For 11 crystals of four elements, the band gap, effective electron mass and formation energy were computed with PBEsol. The program used was VASP. The table summarises the results. We should point out that the mean atomic mass is simply obtained from the formula and was not calculated.

```
crystal              band gap (eV)  mean atomic mass (u)  electron mass (mₑ)  formation energy (eV/atom)
ZrHf3Pt4Ge4 (P-43m)            1.2                141.46                1.04                      -1.011
Ti4Pt4Sn3Pb (P-43m)            0.8                127.93                0.60                      -0.773
Pt2TeSeS2 (P2_1)               0.9                110.14                0.54                      -0.291
Cs2In2Br3Cl3 (Fmm2)            0.8                 84.15                0.26                      -1.423
ZrTiPb2S6 (Amm2)               0.5                 74.59                0.46                      -0.946
Sr3ZrHf2O9 (Cmmm)              3.5                 57.00                0.48                      -3.436
YSc2In3N6 (I4mm)               0.5                 50.61                0.29                      -0.896
Y3Sc2In3O12 (R3)               3.0                 44.65                0.39                      -2.886
AlGaInN3 (Cmc2_1)              1.4                 42.26                0.17                      -0.687
Na2AlGaO4 (C2/m)               3.8                 25.84                0.34                      -2.266
Al8C4S3O (R3m)                 0.3                 23.50                0.32                      -0.613
```

- Broadly speaking, the mean atomic mass increases with the effective electron mass in this set, so that a larger effective electron mass generally means a higher mean atomic mass.
- The tendency does not hold for every pair. Compare Y3Sc2In3O12 and Cs2In2Br3Cl3: Y3Sc2In3O12 has the larger effective electron mass (0.39 mₑ against 0.26 mₑ), while its mean atomic mass is lower (44.65 u against 84.15 u).
- Of the crystals in the table, ZrHf3Pt4Ge4 has the largest effective electron mass, 1.04 mₑ, and AlGaInN3 has the smallest, 0.17 mₑ.
- Of the crystals in the table, 3 contain platinum. Their mean effective electron mass is 0.73 mₑ, whereas the remaining crystals have a mean of 0.34 mₑ.